## Computed values of band gap, ionisation energy and electron affinity for sheets that contain molybdenum

Calculations with r2SCAN in VASP were carried out for 7 sheets that contain molybdenum, and the resulting band gap, ionisation energy and electron affinity are tabulated below. Prior to these calculations, each crystal structure was relaxed with PBE+D3(BJ).

| crystal | form | band gap (eV) | ionisation energy (eV) | electron affinity (eV) |
|---|---|---|---|---|
| WMoTeSe3 | 2 layers | 1.0 | 4.641 | 3.6 |
| MoSeS | single layer | 1.8 | 5.742 | 4.0 |
| WMo3S8 | single layer | 1.9 | 6.053 | 4.1 |
| MoSe2 | 5 layers | 0.9 | 5.107 | 4.2 |
| Mo2SeS3 | 2 layers | 1.3 | 5.818 | 4.5 |
| CdMoTeO6 | single layer | 3.5 | 8.392 | 4.8 |
| WMoO4 | 2 layers | 1.1 | 6.694 | 5.6 |

At one end of the range lies CdMoTeO6, whose band gap of 3.5 eV is the largest in the table. At the other end lies MoSe2, with 0.9 eV. Crystals with a larger band gap are generally found to have a higher ionisation energy as well, although the trend is not followed in every case. The trend does not hold for MoSeS and WMoO4: although MoSeS has the larger band gap of the two (1.8 eV against 1.1 eV), its ionisation energy of 5.742 eV is lower than the 6.694 eV of WMoO4. The table may be divided into the 4 crystals that contain selenium and the others. The mean band gap is 1.2 eV in the first group and 2.2 eV in the second.